This table contains maximum atomic spin moment and gap between filled and empty levels of 6 point defects in crystals that contain zirconium. The values come from MS2 calculations run in VASP. Structures used here come from an earlier relaxation with r2SCAN.

```
crystal     crystal structure                                               defect  max. spin moment of an atom (μB)  gap between filled and empty levels (eV)
ZrSiGeSnO8                 Pm                                              6.25% N                               0.6                                     1.611
ZrO2                   Pca2_1                                              12.5% N                               0.5                                     1.381
Zr3HfO8                  Pmm2                                              6.25% N                               0.5                                     1.902
ZrSiO4                     C2                                               25% Ga                               0.4                                     1.538
Ba3ZrTi2O9               Amm2           Ba vacancy (site 1 of 2), cell of 29 atoms                               0.2                                     0.000
ZrSnS4                   Imma  S vacancy (next to 1 Sn and 2 Zr), cell of 23 atoms                               0.0                                     0.159
```

Gap between filled and empty levels and maximum atomic spin moment tend to move together here. Crystals with a larger gap between filled and empty levels mostly show a larger maximum atomic spin moment. Zr3HfO8 with 6.25% N and ZrSiGeSnO8 with 6.25% N do not follow this tendency. Zr3HfO8 with 6.25% N has the larger gap between filled and empty levels (1.902 eV against 1.611 eV), but its maximum atomic spin moment is smaller (0.5 μB against 0.6 μB). The largest maximum atomic spin moment in the table belongs to ZrSiGeSnO8 with 6.25% N (0.6 μB), the smallest to the S vacancy in ZrSnS4 (0.0 μB).